Values of volume per atom, minimum optical phonon frequency and maximum zone-centre phonon frequency without LO shift for 10 crystals that contain silver are given below. They were computed with UPET using PET-OMat-S. The mean atomic mass listed for each crystal follows directly from its formula.

| crystal | structure | volume per atom (Å³) | min. optical phonon at Γ (cm⁻¹) | mean atomic mass (u) | max. phonon at Γ, no LO shift (cm⁻¹) |
|---|---|---|---|---|---|
| NaAgB2C2 | P-3m1 | 9.874 | -66.1 | 29.4 | 1015 |
| Co9Ag | Amm2 | 11.544 | 121.9 | 63.8 | 257 |
| AgNbO3 | cubic perovskite | 13.019 | -196.6 | 49.8 | 472 |
| AgO | P4_2/mmc | 15.059 | 106.7 | 61.9 | 432 |
| Ag2Mo | Immm | 16.792 | 90.3 | 103.9 | 171 |
| Ta2AlAg | Pmmm | 17.262 | 54.7 | 124.2 | 296 |
| AgAu2Pd | F-43m | 17.282 | 95.7 | 152.1 | 153 |
| In8Ni2AgAu | P422 | 20.833 | 35.5 | 111.7 | 185 |
| SrAg2S2 | P-3m1 | 22.652 | 58.5 | 73.5 | 243 |
| Rb5AgSe3 | P-62m | 42.646 | 22.4 | 85.8 | 145 |

Crystals with a larger volume per atom tend to have a lower maximum zone-centre phonon frequency without LO shift. The tendency does not hold for AgO compared with Co9Ag. Although AgO has the larger volume per atom (15.059 Å³, against 11.544 Å³ for Co9Ag), its maximum zone-centre phonon frequency without LO shift of 432 cm⁻¹ is higher than the 257 cm⁻¹ of Co9Ag. Likewise, SrAg2S2 (volume per atom 22.652 Å³, maximum zone-centre phonon frequency without LO shift 243 cm⁻¹) and Ag2Mo (volume per atom 16.792 Å³, maximum zone-centre phonon frequency without LO shift 171 cm⁻¹) do not follow the tendency: SrAg2S2 has the larger volume per atom, but its maximum zone-centre phonon frequency without LO shift is higher. The largest value of volume per atom belongs to Rb5AgSe3 (42.646 Å³), the smallest to NaAgB2C2 (9.874 Å³). Negative values in the phonon frequency table denote imaginary frequencies. A structure with an imaginary frequency is not stable in the given form.